Band gap and volume per atom of crystals of space group Fm-3m that contain fluorine

The following table collects calculated band gap and volume per atom for 15 crystals of space group Fm-3m that contain fluorine. We obtain them with PBE in VASP.

| crystal | band gap (eV) | volume per atom (Å³) |
|---|---|---|
| BiF3 | 3.96 | 12.09 |
| K2MgZnF6 | 5.48 | 13.67 |
| K2NaCrF6 | 2.34 | 14.83 |
| Rb2NaCrF6 | 2.29 | 15.69 |
| K2NaScF6 | 6.75 | 15.94 |
| Rb2NaFeF6 | 1.59 | 15.98 |
| ZrCoF6 | 0.00 | 16.77 |
| Cs2NaCrF6 | 2.23 | 17.22 |
| Tl2SiF6 | 4.99 | 18.00 |
| Cs2NaMoF6 | 2.13 | 18.16 |
| Cs2SiF6 | 6.90 | 20.68 |
| Cs2NaLaF6 | 6.58 | 20.86 |
| Cs2KInF6 | 5.47 | 21.04 |
| Cs2RbInF6 | 5.37 | 22.37 |
| Cs2TlBiF6 | 3.11 | 24.64 |

Knowing the band gap of a crystal in this table tells us little about its volume per atom. If we average over the 7 crystals that contain caesium, we obtain a volume per atom of 20.71 Å³. The remaining crystals give 15.37 Å³.

PBE usually gives volumes slightly larger than measured, and so densities slightly too low.